Table of electron affinity, minimum direct gap and ionisation energy for films with (11-20) faces that contain phosphorus

I ran optB88-vdW calculations in SIESTA for 7 films with (11-20) faces that contain phosphorus, and the table collects the resulting electron affinity, minimum direct gap and ionisation energy. Before these calculations, the structures had been relaxed with a different method, PBEsol.

| crystal | crystal structure | film | electron affinity (eV) | minimum direct gap (eV) | ionisation energy (eV) |
|---|---|---|---|---|---|
| GaIn2P3(11-20) | P3m1 | 6.1 Å | 4.704 | 0.831 | 5.3 |
| GaBP2(11-20) | P3m1 | 7.0 Å | 4.210 | 1.249 | 5.2 |
| MgZnCdP2(11-20) | – | 8 Å, Cd at the surface | 4.044 | 0.406 | 4.4 |
| GaInSbP(11-20) | R3m | 8.4 Å | 3.921 | 1.007 | 4.8 |
| GaP(11-20) | wurtzite | 7.7 Å | 3.893 | 1.907 | 5.6 |
| MgZn2P2(11-20) | – | 8 Å, Zn at the surface | 3.692 | 1.006 | 4.7 |
| MgZnPI(11-20) | P3m1 | 4.3 Å | 3.154 | 2.617 | 5.6 |

In most cases, a crystal whose minimum direct gap is larger also has an ionisation energy that is higher. GaInSbP(11-20) and GaIn2P3(11-20) are a case where the trend breaks. Although GaInSbP(11-20) has the larger minimum direct gap, at 1.007 eV versus 0.831 eV, its ionisation energy is lower, at 4.8 eV versus 5.3 eV.